Let us work through a set of 13 crystals that contain lithium. Their band gaps were calculated with CP2K 2026.2 at the PBE level and are listed below. All crystal structures were first relaxed with LDA, and the calculations were then done on those structures. The mean atomic mass needs no calculation of the electronic structure. The formula is enough to give it.

\begin{tabular}{lrrr}
\hline
crystal & structure & mean atomic mass (u) & band gap (eV) \\
\hline
Li2NiAs2 & Cmcm & 44.48 & 0.00 \\
LiCdAu2Pt4 & Pmmm & 161.70 & 0.00 \\
LiCdAu2Rh4 & Pmmm & 115.62 & 0.00 \\
LiCdAu2Pd4 & Pmmm & 117.37 & 0.00 \\
LiCdNi4Au2 & Pmmm & 93.51 & 0.00 \\
LiPSe2 & Cm & 48.96 & 0.18 \\
LiAsSe2 & Cm & 59.95 & 0.33 \\
Li2MoSnO6 & R-3 & 32.45 & 2.41 \\
Li8SnO6 & P6\_3cm & 18.01 & 2.76 \\
LiNbO3 & R3c & 29.57 & 3.49 \\
Li2SeO3 & Cc & 23.47 & 3.70 \\
Li8GeO6 & P6\_3cm & 14.94 & 3.99 \\
Li8TiO6 & P6\_3cm & 13.29 & 4.32 \\
\hline
\end{tabular}

Comparing the columns, crystals with a higher mean atomic mass mostly have a smaller band gap. A departure from this is found for LiAsSe2 and Li2NiAs2. Although the mean atomic mass of LiAsSe2 is higher (59.95 u versus 44.48 u), its band gap is larger (0.33 eV versus 0.00 eV). With PBE, calculated band gaps usually come out smaller than the measured ones.